Point defects in crystals that contain calcium: maximum atomic spin moment and maximum gap near the Fermi level

Below are HSE06 results for 7 point defects in crystals that contain calcium. The calculations were run in VASP and give the maximum atomic spin moment and maximum gap near the Fermi level of each crystal. Structural relaxation was done separately, using PBE.

```
crystal	crystal structure	defect	max. spin moment of an atom (μB)	max. gap near the Fermi level (eV)
CaV2O6	C2/m	25% Mo	0.662	3.3
Sr2CaO3	P-3m1	N-doped, −2.4% biaxial strain in the (0001) plane, cell of 24 atoms	0.601	2.8
Ca4Al6SO12	I-43m	Al vacancy, cell of 45 atoms	0.576	3.2
CsCaYTe3	Cmcm	Bi-doped, cell of 36 atoms	0.512	1.1
SrCaW2O8	I-4	Ta-doped, cell of 24 atoms	0.335	4.7
K2CaC2O6	R-3m	Sr-doped, cell of 44 atoms	0.052	4.8
Ca3SbAs	Pmm2	5.56% La, −1% biaxial strain in the (001) plane	0.052	0.8
```

The maximum gap near the Fermi level of Sr-doped K2CaC2O6 is the largest in this set, at 4.8 eV. At the other end, Ca3SbAs with 5.56% La has a maximum gap near the Fermi level of 0.8 eV. The data give no sign of a systematic connection between maximum atomic spin moment and maximum gap near the Fermi level.